This section reports the density of states near the Fermi level and lattice parameter a of 6 crystals of space group P-6m2 that contain sulfur. The values were calculated with VASP 6.6.1, using optB86b-vdW. The mean atomic mass listed for each crystal is fixed by its formula rather than computed.

| crystal | DOS within 0.2 eV of the Fermi level (states/eV per atom) | mean atomic mass (u) | a (Å) |
|---|---|---|---|
| ReMoSe2S2 | 0.40 | 84.0 | 3.1749 |
| NbWS4 | 0.43 | 67.5 | 3.2469 |
| NbFeSe2S2 | 0.70 | 61.8 | 3.3052 |
| TiTeS | 0.74 | 69.2 | 3.4554 |
| TaTeS | 1.16 | 113.5 | 3.4157 |
| NbTeS | 1.21 | 84.2 | 3.4357 |

- When the crystals are compared in pairs, the one with the larger lattice parameter a usually also has the higher density of states near the Fermi level.
- Compare TiTeS and TaTeS: the lattice parameter a is larger for TiTeS (3.4554 Å against 3.4157 Å), whereas the density of states near the Fermi level of TiTeS is lower (0.74 states/eV per atom against 1.16 states/eV per atom). This does not follow the tendency.
- For the subset of 3 crystals that contain tellurium, the average lattice parameter a amounts to 3.4356 Å, whereas the other crystals average 3.2423 Å.